Table of calculated band gaps for crystals that contain sulfur

The band gaps reported here for 9 crystals that contain sulfur are calculated values. They were obtained with VASP, using r2SCAN+rVV10. Structural relaxation was carried out with r2SCAN before the calculations reported here. Mean atomic masses were obtained from the chemical formulas rather than from the calculations.

```
crystal     structure  band gap (eV)  mean atomic mass (u)
CdBiS2Br         C2/m           2.11                    93
NbVMo2S8         P2/m           0.00                    49
CdPb3Se2S2     I4/mmm           0.31                   120
CuAsS            Pnma           0.00                    57
AlGaS3             Cc           2.75                    39
Cd2HgTe2S        Imm2           0.43                   119
VPdTe2S2         P2/m           0.00                    79
Ga4Te3S3         Immm           0.00                    76
BaAg2SnS4        I222           0.78                    75
```

The band gap does not follow the mean atomic mass in any clear way for these crystals.